# Crystals of space group P-6m2, computed volume per atom, c-axis product of resistivity and mean free path, Fermi velocity and basal-plane Drude plasma energy

The table holds calculated volume per atom, c-axis product of resistivity and mean free path, Fermi velocity and basal-plane Drude plasma energy of 11 crystals of space group P-6m2. Method: PBEsol. Program: VASP.

| crystal | volume per atom (Å³) | c-axis product of resistivity and mean free path (×10⁻¹⁶ Ω m²) | mean Fermi velocity (×10⁵ m/s) | basal-plane Drude plasma energy (eV) |
|---|---|---|---|---|
| BaAlSi | 26.87 | 40.518 | 4.14 | 3.9 |
| AlCo3 | 11.08 | 16.207 | 3.09 | 5.2 |
| FeCo2Ni | 10.54 | 7.895 | 2.50 | 5.7 |
| AlRh3 | 13.58 | 12.615 | 2.98 | 5.9 |
| Ni3Cu | 10.62 | 8.171 | 2.10 | 5.9 |
| Co3Cu | 10.58 | 8.711 | 2.77 | 6.0 |
| CuRu3 | 13.05 | 9.496 | 5.20 | 7.3 |
| WMoN2 | 10.03 | 4.707 | 6.40 | 7.4 |
| PtRu3 | 13.76 | 11.857 | 5.00 | 7.6 |
| RhRu3 | 13.37 | 7.165 | 5.52 | 8.0 |
| IrRu3 | 13.51 | 5.769 | 6.11 | 8.3 |

Where the c-axis product of resistivity and mean free path is larger, the basal-plane Drude plasma energy is mostly lower. Compare PtRu3 and FeCo2Ni. For PtRu3, the c-axis product of resistivity and mean free path is 11.857 ×10⁻¹⁶ Ω m², for FeCo2Ni it is 7.895 ×10⁻¹⁶ Ω m². So the c-axis product of resistivity and mean free path of PtRu3 is larger. But the basal-plane Drude plasma energy of PtRu3, 7.6 eV, is higher than that of FeCo2Ni, 5.7 eV. Of the crystals in the table, 3 contain aluminium. Mean c-axis product of resistivity and mean free path of this group: 23.113 ×10⁻¹⁶ Ω m². Mean c-axis product of resistivity and mean free path of the others: 7.971 ×10⁻¹⁶ Ω m². The c-axis product of resistivity and mean free path is largest for BaAlSi (40.518 ×10⁻¹⁶ Ω m²) and smallest for WMoN2 (4.707 ×10⁻¹⁶ Ω m²).